In the following table, 8 crystals of two elements are compared by their density, volume per atom and maximum atomic spin moment. These values come from calculations with PBEsol in GPAW. The mean atomic mass does not come from the calculations, since it is fixed by the chemical formula.

| crystal | density (g/cm³) | volume per atom (Å³) | mean atomic mass (u) | max. spin moment of an atom (μB) |
|---|---|---|---|---|
| Ti2Cu3 (P4/nmm) | 7.11 | 13.4 | 57.3 | 0.20 |
| NiCu (P2/m) | 9.34 | 10.9 | 61.1 | 0.46 |
| VTe2 (CdI2 type) | 7.19 | 23.6 | 102.0 | 0.55 |
| MoP (zinc blende) | 5.47 | 19.3 | 63.5 | 0.72 |
| CoCu2 (CdI2 type) | 9.30 | 11.1 | 62.0 | 1.50 |
| Co7Cu (P4/mmm) | 9.31 | 10.6 | 59.5 | 1.71 |
| AlCo (P-3m1) | 5.57 | 12.8 | 43.0 | 1.82 |
| CrNi (CsCl type) | 8.02 | 11.5 | 55.3 | 1.92 |

The volume per atom ranges from 10.6 Å³ for Co7Cu up to 23.6 Å³ for VTe2. As a rough trend, the volume per atom is smaller for crystals whose density is higher. VTe2 and AlCo go against this tendency. VTe2 has the higher density of the two (7.19 g/cm³ against 5.57 g/cm³), but its volume per atom (23.6 Å³) is larger than that of AlCo (12.8 Å³). VTe2 is denser than AlCo even though each atom occupies more space in VTe2. This follows from the heavier atoms of VTe2, with a mean mass of 102.0 u against 43.0 u, since density is mean atomic mass over volume per atom. For the crystals that contain copper, 4 in total, the mean volume per atom is 11.5 Å³. For the rest it is 16.8 Å³.